## Computed density of states near the Fermi level and formation energy of crystals that contain bismuth

For 9 crystals that contain bismuth, the density of states near the Fermi level and formation energy were calculated with PBEsol in VASP 6.6.1 and collected in the table below. Mean atomic masses were taken from the formulas, not from the calculations.

```
crystal             DOS within 0.2 eV of the Fermi level (states/eV per atom)  formation energy (eV/atom)  mean atomic mass (u)
V2AuBiO6 (Pmm2)                                                         0.394                     -1.6358                  60.4
BiFeO3 (R3m)                                                            0.564                     -1.2357                  62.6
FeRuBi2O6 (P4/mmm)                                                      0.454                     -0.9889                  67.1
SrBi2Se6 (P-31m)                                                        0.506                     -0.4170                 108.8
Li2PbBiSb (P4mm)                                                        0.434                     -0.1071                 110.4
AlGa3Bi3As (Pmm2)                                                       0.069                     -0.0053                 117.3
NiAuSn6Bi2 (C2)                                                         0.469                     -0.0989                 138.6
SrVBi2 (I4/mmm)                                                         0.565                     -0.2299                 139.1
AgAuSn6Bi2 (C2)                                                         0.470                     -0.0356                 143.5
```

AlGa3Bi3As came out with the highest formation energy (-0.0053 eV/atom), while V2AuBiO6 had the lowest (-1.6358 eV/atom). A higher formation energy tended to go with a higher mean atomic mass in this table. AlGa3Bi3As and SrVBi2 did not fit this. The formation energy of AlGa3Bi3As was higher (-0.0053 eV/atom against -0.2299 eV/atom), but its mean atomic mass, 117.3 u, was lower than the 139.1 u of SrVBi2.